Listed here are 10 crystals that contain barium together with their net spin moment per atom and formation energy, as calculated in VASP at the PBE+U level. Mean atomic masses are taken from the chemical formula rather than from the calculations.

<table>
<tr><th>crystal</th><th>structure</th><th>net moment per atom (μB)</th><th>formation energy (eV/atom)</th><th>mean atomic mass (u)</th></tr>
<tr><td>BaLaNi3O7</td><td>Cm</td><td>0.00</td><td>-1.891</td><td>47</td></tr>
<tr><td>BaCr2As2O8</td><td>P1</td><td>0.61</td><td>-2.160</td><td>40</td></tr>
<tr><td>CsBaMnO3</td><td>Cmce</td><td>0.67</td><td>-2.198</td><td>62</td></tr>
<tr><td>BaNb2Ni2O9</td><td>Cmc2_1</td><td>0.14</td><td>-2.257</td><td>42</td></tr>
<tr><td>Ba4CrAuO6</td><td>Cmcm</td><td>0.00</td><td>-2.417</td><td>75</td></tr>
<tr><td>Ba2MnGe2O8</td><td>P4bm</td><td>0.23</td><td>-2.450</td><td>46</td></tr>
<tr><td>Ba4MnCoO6</td><td>Cc</td><td>0.17</td><td>-2.523</td><td>63</td></tr>
<tr><td>Ba2LaMn2O7</td><td>I4/mmm</td><td>0.58</td><td>-2.810</td><td>53</td></tr>
<tr><td>BaMn2AgF7</td><td>Imma</td><td>0.00</td><td>-2.980</td><td>44</td></tr>
<tr><td>Ba2Sc2CoO6</td><td>Fmmm</td><td>0.27</td><td>-3.087</td><td>47</td></tr>
</table>

The formation energy and the mean atomic mass do not appear to be related in any consistent way here. In terms of formation energy, BaLaNi3O7 comes top with -1.891 eV/atom and Ba2Sc2CoO6 bottom with -3.087 eV/atom. A similar formation energy does not guarantee a similar mean atomic mass: Ba4CrAuO6 and Ba2MnGe2O8 have a formation energy of -2.417 eV/atom and -2.450 eV/atom, but a mean atomic mass of 75 u and 46 u.